Below are 10 point defects in crystals that contain aluminium with their change in volume per atom and distance to the site's neighbours. The values come from calculations with PET-OMat-S, run in UPET 0.3.1.

| crystal | crystal structure | defect | change in volume (%) | mean distance to neighbours (Å) |
|---|---|---|---|---|
| Al2Ga4AsP5 | Pmm2 | 6.25% Cd | 0.951 | 2.533 |
| Zr3Hf2Al | R32 | Ta-doped, cell of 24 atoms | -0.915 | 3.134 |
| Li2AlAuAs2 | R3m | 12.5% Cd | 4.246 | 3.047 |
| AlBSbN | R3m | Si-doped, cell of 28 atoms | -0.235 | 1.928 |
| AlTlNi6N2 | P4/mmm | 16.7% Zn | 6.894 | 2.082 |
| AlIn2P3 | P3m1 | Zn-doped, cell of 24 atoms | -1.828 | 2.389 |
| Al2PN | P3m1 | 25% Si | -0.255 | 2.376 |
| AlGa2As3 | P3m1 | Si-doped, cell of 36 atoms | -0.102 | 2.435 |
| Al3BN4 | P-42m | Be-doped, +2.4% biaxial strain in the (001) plane, cell of 32 atoms | -1.252 | 1.845 |
| ScAlInN3 | P3m1 | Zn-doped, −1.5% biaxial strain in the (0001) plane, cell of 24 atoms | -0.804 | 2.278 |

Knowing the distance to the site's neighbours of a crystal here says little about its change in volume per atom. The change in volume per atom is largest for AlTlNi6N2 with 16.7% Zn (6.894 %) and smallest for Zn-doped AlIn2P3 (-1.828 %).